# A table of elastic constant C44, Debye temperature, lattice parameter a and elastic constant C12 for crystals of the Cu3Au type

This table collects calculated elastic constant C44, Debye temperature, lattice parameter a and elastic constant C12 for 10 crystals of the Cu3Au type, obtained with PBEsol in Quantum ESPRESSO 7.5.

```
crystal  C44 (GPa)  elastic Debye temperature (K)   a (Å)  C12 (GPa)
La3Pb           32                          181.8  4.9834      34.86
ZrHg3           50                          186.9  4.3645      91.75
ZrCd3           59                          249.6  4.3446      79.05
Cd3Mo           77                          292.6  4.1668     104.61
CdAu3           34                          155.2  4.1209     138.38
Ag3As           38                          229.0  4.0832      99.56
AlAu3           35                          173.4  4.0372     150.07
ZrZn3           80                          350.3  3.9968      93.35
Zn3Au           28                          213.0  3.8711     105.35
Co3Au          140                          420.1  3.6471     163.11
```

Co3Au has the highest elastic constant C12 in the table, 163.11 GPa, and La3Pb has the lowest, 34.86 GPa. The lattice parameter a and the elastic constant C12 tend to move in opposite directions: a larger lattice parameter a usually goes with a lower elastic constant C12. An exception is CdAu3, whose lattice parameter a of 4.1209 Å is larger than that of ZrZn3 (3.9968 Å), while its elastic constant C12, 138.38 GPa, is higher than that of ZrZn3, 93.35 GPa. The elastic constant C12 does not change in one direction along the series ZrZn3 93.35 GPa, ZrCd3 79.05 GPa, ZrHg3 91.75 GPa, although only one element moves down its group.